**Calculated transverse speed of sound, maximum zone-centre phonon frequency without LO shift and formation energy of crystals that contain nitrogen**

For this exercise I calculated the transverse speed of sound, maximum zone-centre phonon frequency without LO shift and formation energy of 10 crystals that contain nitrogen with PET-OMAD-S+D3(BJ), running UPET, and collected the results in the table below. The mean atomic mass in the table is not a result of the calculations. It follows from the formula alone.

```json
[
  {"crystal": "AlGa2As2N", "structure": "I-4m2", "transverse speed of sound (km/s)": 2.886, "max. phonon at Γ, no LO shift (cm⁻¹)": 465, "formation energy (eV/atom)": -0.20, "mean atomic mass (u)": 55.0},
  {"crystal": "AlGaPN", "structure": "P3m1", "transverse speed of sound (km/s)": 3.603, "max. phonon at Γ, no LO shift (cm⁻¹)": 544, "formation energy (eV/atom)": -0.55, "mean atomic mass (u)": 35.4},
  {"crystal": "ZnSiN2", "structure": "R-3m", "transverse speed of sound (km/s)": 4.393, "max. phonon at Γ, no LO shift (cm⁻¹)": 750, "formation energy (eV/atom)": -0.64, "mean atomic mass (u)": 30.4},
  {"crystal": "ScInN2", "structure": "P3m1", "transverse speed of sound (km/s)": 2.846, "max. phonon at Γ, no LO shift (cm⁻¹)": 581, "formation energy (eV/atom)": -0.95, "mean atomic mass (u)": 46.9},
  {"crystal": "YInN2", "structure": "I4_1/amd", "transverse speed of sound (km/s)": 3.697, "max. phonon at Γ, no LO shift (cm⁻¹)": 512, "formation energy (eV/atom)": -0.97, "mean atomic mass (u)": 57.9},
  {"crystal": "YScInN3", "structure": "Imm2", "transverse speed of sound (km/s)": 4.089, "max. phonon at Γ, no LO shift (cm⁻¹)": 551, "formation energy (eV/atom)": -1.35, "mean atomic mass (u)": 48.5},
  {"crystal": "Sc2Al3InN6", "structure": "P-3m1", "transverse speed of sound (km/s)": 5.435, "max. phonon at Γ, no LO shift (cm⁻¹)": 744, "formation energy (eV/atom)": -1.40, "mean atomic mass (u)": 30.8},
  {"crystal": "Y3Sc2InN6", "structure": "P-3m1", "transverse speed of sound (km/s)": 4.419, "max. phonon at Γ, no LO shift (cm⁻¹)": 614, "formation energy (eV/atom)": -1.71, "mean atomic mass (u)": 46.3},
  {"crystal": "Y2ScAlN4", "structure": "Cm", "transverse speed of sound (km/s)": 4.745, "max. phonon at Γ, no LO shift (cm⁻¹)": 647, "formation energy (eV/atom)": -1.75, "mean atomic mass (u)": 38.2},
  {"crystal": "YSc2AlN4", "structure": "Cm", "transverse speed of sound (km/s)": 5.224, "max. phonon at Γ, no LO shift (cm⁻¹)": 668, "formation energy (eV/atom)": -1.86, "mean atomic mass (u)": 32.7}
]
```

Of all entries, Sc2Al3InN6 has the highest transverse speed of sound, at 5.435 km/s, and ScInN2 the lowest, at 2.846 km/s. As a rule, where the formation energy is higher, the transverse speed of sound is lower. There are exceptions, such as AlGaPN and ScInN2: AlGaPN has the higher formation energy (-0.55 eV/atom against -0.95 eV/atom), yet its transverse speed of sound is higher (3.603 km/s against 2.846 km/s). The 6 crystals that contain scandium have a mean transverse speed of sound of 4.460 km/s. For the others the mean is 3.645 km/s.